### Calculated formation energies of crystals that contain silicon

Using Quantum ESPRESSO 7.5, PBE calculations were carried out for 11 crystals that contain silicon. The table holds their calculated formation energies. No calculation was needed for the mean atomic mass, which followed from the formula. The calculations gave no information on whether each crystal can actually be made. Some of them exist only on paper.

| crystal | structure | formation energy (eV/atom) | mean atomic mass (u) |
|---|---|---|---|
| SiC3 | P3m1 | 0.4323 | 16 |
| SiC2 | P3m1 | 0.2486 | 17 |
| SiO2 | P3_221 | -2.7925 | 20 |
| SiGeC2O8 | P1 | -1.4662 | 21 |
| TiSi3O8 | C2/m | -2.6487 | 22 |
| ZrSi6Ge3C4 | R3m | 0.0834 | 38 |
| HfSi2SnO8 | I-4m2 | -2.6163 | 40 |
| Co3PdSi4 | R3 | -0.4641 | 49 |
| Si3Sn | I-42d | 0.3454 | 51 |
| CdSiSbN | P3m1 | 0.1099 | 69 |
| SiGe5Sb8 | Pm | 0.2442 | 98 |

Sorting by the formation energy did not bring the mean atomic mass into any clear order here. For the 4 entries that contain oxygen, the mean formation energy came to -2.3809 eV/atom. For the others it came to 0.1428 eV/atom.